## Band gap, mean nearest-neighbour distance and density for a set of crystals of two elements

Table entries give the band gap, mean nearest-neighbour distance and density for 7 crystals of two elements. These values come from r2SCAN+D3(BJ) calculations carried out in VASP 6.6.1. The column of mean atomic masses is derived from the formula, not from the calculations.

| crystal | structure | mean atomic mass (u) | band gap (eV) | mean nearest-neighbour distance (Å) | density (g/cm³) |
|---|---|---|---|---|---|
| SiC | Imm2 | 20 | 0.00 | 1.810 | 3.2 |
| PtP2 | CdI2 type | 86 | 0.00 | 2.425 | 9.8 |
| HfBr4 | P-43m | 100 | 4.33 | 2.443 | 4.4 |
| HfBr4 | P2/c | 100 | 3.51 | 2.524 | 5.2 |
| Cd3As2 | P4_2/nmc | 97 | 0.00 | 2.631 | 6.3 |
| NbTe2 | P6_3/mmc | 116 | 0.00 | 2.796 | 7.1 |
| InSb | I-4m2 | 118 | 0.00 | 3.014 | 7.3 |

In general, the mean nearest-neighbour distance rises with the mean atomic mass, though not in every case. The tendency does not hold for HfBr4 (P-43m) and Cd3As2: HfBr4 (P-43m) has the higher mean atomic mass, 100 u against 97 u, but a smaller mean nearest-neighbour distance, 2.443 Å against 2.631 Å. The mean nearest-neighbour distance ranges from 1.810 Å for SiC to 3.014 Å for InSb.